# Calculated values: density and elastic constant C44 of crystals of three elements

Here are density and elastic constant C44 of 15 crystals of three elements. Every number comes from a PET-OMat-S calculation in UPET.

| crystal | structure | density (g/cm³) | C44 (GPa) |
|---|---|---|---|
| Hf3C2N | I4/mmm | 13.0 | 163.75 |
| ZnCo4Pb | P-6m2 | 10.3 | 11.62 |
| Zr3Ti2Al | R32 | 5.4 | 38.45 |
| Co7Pd2Sn3 | P3m1 | 9.7 | 18.12 |
| Si4PbC5 | R3m | 5.3 | 108.77 |
| SiPb3Se | P3m1 | 7.8 | 7.18 |
| YTiFe4 | F-43m | 6.9 | 55.07 |
| Cs5Cd2As3 | I4/mmm | 4.9 | 7.94 |
| YbMnO2 | R-3m | 8.7 | 33.81 |
| MgPb2S3 | P-3m1 | 6.2 | 41.50 |
| Hg5TeSe4 | I-4m2 | 7.5 | 21.24 |
| Mg2HgAs2 | P3m1 | 5.9 | 14.73 |
| TaGaPt | half-Heusler | 13.3 | 79.18 |
| Si5SnN8 | R-3m | 4.8 | 192.38 |
| Ru2WMo | P4/mmm | 13.4 | 145.81 |

Sorted by density, the elastic constant C44 values are scattered without a clear pattern. The 3 crystals that contain silicon have a mean density of 6.0 g/cm³, the rest a mean of 8.8 g/cm³. The density of Ru2WMo is the highest in the set (13.4 g/cm³), and that of Si5SnN8 is the lowest (4.8 g/cm³).